### Fermi velocity, density of states near the Fermi level and density of crystals of space group P-3m1

Calculations with PBE, run in VASP, supplied the Fermi velocity, density of states near the Fermi level and density of the 10 crystals of space group P-3m1 collected in the table below.

\begin{tabular}{lrrr}
\hline
crystal & mean Fermi velocity (×10⁵ m/s) & DOS within 0.2 eV of the Fermi level (states/eV per atom) & density (g/cm³) \\
\hline
CdAuSn2 & 8.307 & 0.370 & 8.7 \\
InTe2 & 7.340 & 0.588 & 6.6 \\
NiAgSb2 & 7.143 & 0.374 & 8.1 \\
LiNiSn2 & 7.102 & 0.457 & 6.2 \\
Ta2W & 4.658 & 0.998 & 17.3 \\
MnCrSb2 & 4.420 & 0.579 & 7.2 \\
CrMoC2 & 2.936 & 0.472 & 7.5 \\
NbMnSb2 & 2.876 & 0.619 & 7.6 \\
PdPt & 2.722 & 2.090 & 16.1 \\
VCuS2 & 1.266 & 0.969 & 4.9 \\
\hline
\end{tabular}

No consistent relation between the density of states near the Fermi level and the density emerges from these values. The highest density in the table belongs to Ta2W, at 17.3 g/cm³, while VCuS2 sits at the other end with 4.9 g/cm³.